### Calculated density, mean nearest-neighbour distance and density of states near the Fermi level of crystals that contain germanium

In the table that follows, 7 crystals that contain germanium are listed together with their density, mean nearest-neighbour distance and density of states near the Fermi level. These values were not measured but calculated, with PBEsol in Quantum ESPRESSO 7.5.

```
crystal      structure  density (g/cm³)  mean nearest-neighbour distance (Å)  DOS within 0.2 eV of the Fermi level (states/eV per atom)
Mg2Ge3            C2/m              4.7                                 2.84                                                      0.439
NbCrGe           P-62m              8.4                                 2.50                                                      0.562
NiPd3Si2Ge2         Pm              8.3                                 2.40                                                      0.266
HfGeSnC            R3m              8.2                                 2.25                                                      0.466
ZrTaSiGe          Pmm2              9.1                                 2.65                                                      0.418
Ti3VSi2Ge2          Pm              5.6                                 2.48                                                      0.526
Ge6SnC            P3m1              5.6                                 2.30                                                      0.064
```

No clear relation between the density and the density of states near the Fermi level appeared in this table. For NiPd3Si2Ge2 and HfGeSnC, the density was almost the same (8.3 g/cm³ and 8.2 g/cm³), while the density of states near the Fermi level was not (0.266 states/eV per atom and 0.466 states/eV per atom).